### Calculated mean nearest-neighbour distance, density, lattice parameter b and lattice parameter c of crystals of space group Cmmm

This report covers 6 crystals of space group Cmmm. Their mean nearest-neighbour distance, density, lattice parameter b and lattice parameter c were obtained from optPBE-vdW calculations carried out in VASP and are given in the following table.

| crystal | mean nearest-neighbour distance (Å) | density (g/cm³) | b (Å) | c (Å) |
|---|---|---|---|---|
| ScAlN2 | 1.9538 | 3.162 | 8.2334 | 3.305 |
| Ti4C3O | 2.1448 | 4.958 | 8.6648 | 3.056 |
| Hf4C3O | 2.2920 | 12.734 | 9.2615 | 3.276 |
| AlWS4 | 2.3726 | 4.816 | 8.4848 | 3.458 |
| VMoGe4 | 2.6836 | 7.884 | 8.3127 | 4.706 |
| TiAuPd | 2.7521 | 11.790 | 8.6137 | 4.791 |

The table shows a tendency for lattice parameter c and mean nearest-neighbour distance to increase together, though not without exceptions. One departure from the trend concerns ScAlN2 and Ti4C3O. With a lattice parameter c of 3.305 Å, ScAlN2 lies above Ti4C3O at 3.056 Å, but its mean nearest-neighbour distance, 1.9538 Å, is smaller than that of Ti4C3O, 2.1448 Å. The largest mean nearest-neighbour distance in the table belongs to TiAuPd (2.7521 Å), the smallest to ScAlN2 (1.9538 Å).